Results for crystals that contain oxygen: maximum lasting d-shell moment and maximum instantaneous d-shell moment

This table gives calculated values, not measured ones: the maximum lasting d-shell moment and maximum instantaneous d-shell moment of 13 crystals that contain oxygen, obtained with PBEsol+DMFT in w2dynamics 1.1.5 on the bands of Quantum ESPRESSO 7.5. A relaxation with r2SCAN precedes these calculations and supplies the crystal structures. DMFT describes the paramagnet at 600 K. The formula alone fixes the mean atomic mass, so this column is not a calculated result.

\begin{tabular}{lrrr}
\hline
crystal & max. lasting moment of a d shell (μB) & mean atomic mass (u) & max. instantaneous moment of a d shell (μB) \\
\hline
ZnPdO2 (R-3m) & 0.076 & 50.95 & 0.9 \\
GaInCuO4 (R3m) & 0.905 & 44.58 & 1.0 \\
Ba2ZrPdO6 (Fm-3m) & 0.020 & 56.83 & 1.1 \\
NiBiO3 (R-3c) & 0.617 & 63.13 & 1.4 \\
NbO2 (I4\_1/a) & 0.030 & 41.63 & 1.4 \\
V2O5 (Pmmn) & 0.042 & 25.98 & 1.5 \\
HfNbO4 (P-42\_1m) & 0.693 & 55.90 & 1.5 \\
Al3WMo2O12 (C2/m) & 0.310 & 36.04 & 1.6 \\
AlNi2Cu3O6 (C2/m) & 1.667 & 35.92 & 1.8 \\
Sr2LuFeO6 (Fm-3m) & 2.901 & 50.20 & 3.2 \\
CrWAsO (P4/nmm) & 3.494 & 81.69 & 3.6 \\
Ba2SrFe3O9 (P-3m1) & 3.823 & 44.92 & 4.0 \\
LaFeO3 (R-3c) & 4.638 & 48.55 & 4.7 \\
\hline
\end{tabular}

LaFeO3 has the largest maximum lasting d-shell moment in the table, at 4.638 μB, and Ba2ZrPdO6 the smallest, at 0.020 μB. A larger maximum lasting d-shell moment tends to go with a larger maximum instantaneous d-shell moment in this table. Counter to this tendency, the maximum instantaneous d-shell moment of GaInCuO4 (1.0 μB) is smaller than that of V2O5 (1.5 μB), even though the maximum lasting d-shell moment of GaInCuO4 is larger (0.905 μB vs 0.042 μB). The 3 crystals that contain iron have a mean maximum lasting d-shell moment of 3.787 μB, the others a mean of 0.785 μB.